The densities of states near the Fermi level reported here for 14 crystals that contain carbon are calculated values. I obtained them with PW91, as implemented in Quantum ESPRESSO 7.5, and list them in the table. For the geometries, I used structures relaxed beforehand with a different method, PBE. The mean atomic mass column requires no calculation, as it is determined by the formula of each crystal.

| crystal | DOS within 0.2 eV of the Fermi level (states/eV per atom) | mean atomic mass (u) |
|---|---|---|
| TaCrC2 (P-6m2) | 0.68 | 64 |
| TiC (P3m1) | 0.56 | 30 |
| LaRe2SiC (Cmcm) | 0.50 | 110 |
| NbC (P6_3/mmc) | 0.47 | 52 |
| LuRe2SiC (Cmcm) | 0.44 | 117 |
| TaSiC2 (P6_3mc) | 0.37 | 58 |
| GePb2C (P-4m2) | 0.37 | 125 |
| Ta2Mo2CN3 (P3m1) | 0.31 | 76 |
| Hf3NbC4 (R-3m) | 0.25 | 85 |
| Hf3TiC2N2 (P4mm) | 0.25 | 79 |
| RbB2C6 (Amm2) | 0.23 | 20 |
| KB2C6 (Amm2) | 0.23 | 15 |
| Hf5C2N3 (R-3m) | 0.23 | 96 |
| WC (WC type) | 0.15 | 98 |

I find the highest density of states near the Fermi level for TaCrC2 (0.68 states/eV per atom) and the lowest density of states near the Fermi level for WC (0.15 states/eV per atom). Across this set, the density of states near the Fermi level does not follow the mean atomic mass in any clear way.